### Crystals that contain vanadium: density of states near the Fermi level and net spin moment per atom

All values in the table below are results of calculations with revTPSS in VASP 6.6.1. They give the density of states near the Fermi level and net spin moment per atom of 6 crystals that contain vanadium.

| crystal | structure | DOS within 0.2 eV of the Fermi level (states/eV per atom) | net moment per atom (μB) |
|---|---|---|---|
| Ta2NbV2CrC4 | Pm | 0.52 | 0.106 |
| TaVN2 | P4/mmm | 0.54 | 0.338 |
| VSn2 | P6_222 | 0.54 | 0.282 |
| HfVSiC | R3m | 0.58 | 0.142 |
| NbVN2 | P4/mmm | 0.64 | 0.296 |
| VPb2 | P6_222 | 0.68 | 0.473 |

The largest net spin moment per atom in the table belongs to VPb2, with 0.473 μB, and the smallest to Ta2NbV2CrC4, with 0.106 μB. The net spin moment per atom and the density of states near the Fermi level tend to rise together across the table. A counterexample is provided by TaVN2 and HfVSiC. The net spin moment per atom is 0.338 μB for TaVN2 and 0.142 μB for HfVSiC, so that of TaVN2 is larger. The density of states near the Fermi level is 0.54 states/eV per atom for TaVN2 and 0.58 states/eV per atom for HfVSiC, so that of TaVN2 is lower.